Calculated volume per atom and formation energy of crystals of space group Imm2 that contain titanium

We consider 18 crystals of space group Imm2 that contain titanium. Their volume per atom and formation energy, given in the table, are results of PET-OMat-S calculations carried out in UPET 0.3.1.

| crystal | volume per atom (Å³) | formation energy (eV/atom) |
|---|---|---|
| ZrHfTi3N5 | 10.613 | -1.762 |
| ZrHf2TiVN5 | 10.908 | -1.617 |
| Hf2TiCN2 | 11.333 | -1.544 |
| HfTiVN3 | 10.206 | -1.523 |
| ZrTi2TaVN5 | 10.273 | -1.449 |
| ZrTi2Nb2N5 | 10.723 | -1.431 |
| Hf2TiNb2C2N3 | 11.296 | -1.205 |
| TiNbMoN3 | 10.267 | -0.983 |
| TiTaVC3 | 10.197 | -0.674 |
| TiW3N2 | 12.242 | -0.425 |
| TiWAs2 | 16.640 | -0.417 |
| TiTa2W2C5 | 10.742 | -0.371 |
| Ti3Al8Mo | 15.733 | -0.370 |
| Ti2TaAl8W | 15.768 | -0.273 |
| TiNbMo2 | 16.495 | -0.106 |
| TiTaVGe3 | 17.161 | -0.104 |
| Hf3Ti | 21.269 | 0.030 |
| HfTi3 | 18.687 | 0.036 |

The largest volume per atom in the table belongs to Hf3Ti (21.269 Å³), the smallest to TiTaVC3 (10.197 Å³). On the whole, crystals with a larger volume per atom also have a higher formation energy. The tendency does not hold in every case. Compare ZrHf2TiVN5 and TiTaVC3: the former has the larger volume per atom (10.908 Å³ against 10.197 Å³), but its formation energy is lower (-1.617 eV/atom against -0.674 eV/atom). Grouping the table, we obtain a mean volume per atom of 10.873 Å³ for the 9 crystals that contain nitrogen and of 15.855 Å³ for all others.